Listed here are 8 crystals of three elements together with their effective hole mass and band gap, each value having been calculated at the BLYP level in VASP. The atomic positions and cell shapes had been optimized beforehand with r2SCAN.

| crystal | structure | hole mass (mₑ) | band gap (eV) |
|---|---|---|---|
| Nb2Pd3S8 | Pbam | 0.8 | 0.7 |
| LiNbS3 | R3c | 0.8 | 0.9 |
| Zn6Se5S | R3 | 0.3 | 1.4 |
| KSbS2 | C2/c | 1.0 | 1.6 |
| SnSiO4 | P2 | 5.1 | 2.3 |
| ThTi2O6 | C2/c | 2.5 | 3.2 |
| YNbO4 | P2/c | 1.8 | 3.5 |
| Si3GeO8 | C2 | 2.4 | 4.9 |

The band gap ranges from 0.7 eV for Nb2Pd3S8 to 4.9 eV for Si3GeO8. As a rule, those crystals whose effective hole mass is larger also have a band gap that is larger. Not every pair follows the trend. SnSiO4, whose effective hole mass is larger than that of YNbO4 (5.1 mₑ versus 1.8 mₑ), has a band gap of 2.3 eV, which is smaller than the 3.5 eV found for YNbO4. Splitting the table into the 4 crystals that contain sulfur and the remainder gives mean band gaps of 1.1 eV and 3.5 eV, respectively.